Listed below are the calculated defect formation energy and density of states near the Fermi level of 12 point defects in crystals that contain nitrogen. The calculations were done with PBE in Quantum ESPRESSO.

<table>
<tr><th>crystal</th><th>crystal structure</th><th>defect</th><th>defect formation energy (eV)</th><th>DOS within 0.4 eV of the Fermi level (states/eV per atom)</th></tr>
<tr><td>Ta2VN3</td><td>P3</td><td>V vacancy (6-fold site), cell of 35 atoms</td><td>3.3</td><td>0.24</td></tr>
<tr><td>HfWN2</td><td>P-6m2</td><td>W-on-Hf antisite, cell of 36 atoms</td><td>2.8</td><td>0.34</td></tr>
<tr><td>Ti3TaN4</td><td>P-3m1</td><td>Ta-on-Ti antisite (site 2 of 2), cell of 32 atoms</td><td>1.4</td><td>0.64</td></tr>
<tr><td>TiNb3N4</td><td>P-6m2</td><td>O interstitial, cell of 33 atoms</td><td>1.3</td><td>0.32</td></tr>
<tr><td>RuWN2</td><td>P3m1</td><td>Ru vacancy, cell of 35 atoms</td><td>1.2</td><td>0.55</td></tr>
<tr><td>In2AsN</td><td>R3m</td><td>As interstitial, cell of 29 atoms</td><td>1.1</td><td>0.23</td></tr>
<tr><td>TaRuN</td><td>P4/nmm</td><td>Ru vacancy, cell of 23 atoms</td><td>0.5</td><td>0.58</td></tr>
<tr><td>TaNbN</td><td>P31m</td><td>H interstitial, cell of 28 atoms</td><td>0.1</td><td>0.42</td></tr>
<tr><td>HfTi3CN3</td><td>P4/mmm</td><td>Hf-on-Ti antisite (next to 6 N), cell of 32 atoms</td><td>-0.1</td><td>0.38</td></tr>
<tr><td>Cr2W2CN</td><td>P4mm</td><td>Cr-on-W antisite (next to 1 C and 4 N), cell of 24 atoms</td><td>-0.4</td><td>0.51</td></tr>
<tr><td>ZrTiVN3</td><td>P3m1</td><td>Zr-on-V antisite, cell of 24 atoms</td><td>-1.2</td><td>0.47</td></tr>
<tr><td>ZrHfCN</td><td>R3m</td><td>N-on-C antisite, +2% biaxial strain in the (0001) plane, cell of 28 atoms</td><td>-1.5</td><td>0.26</td></tr>
</table>

Among the crystals in the table, the V vacancy in Ta2VN3 has the highest defect formation energy (3.3 eV) and the N-on-C antisite in ZrHfCN has the lowest defect formation energy (-1.5 eV). No clear trend links the density of states near the Fermi level to the defect formation energy in this table. For the 3 crystals that contain carbon, the mean defect formation energy comes to -0.7 eV. The other crystals give a mean of 1.2 eV.

The energies listed are for neutral defects, where atoms are exchanged with the pure elements.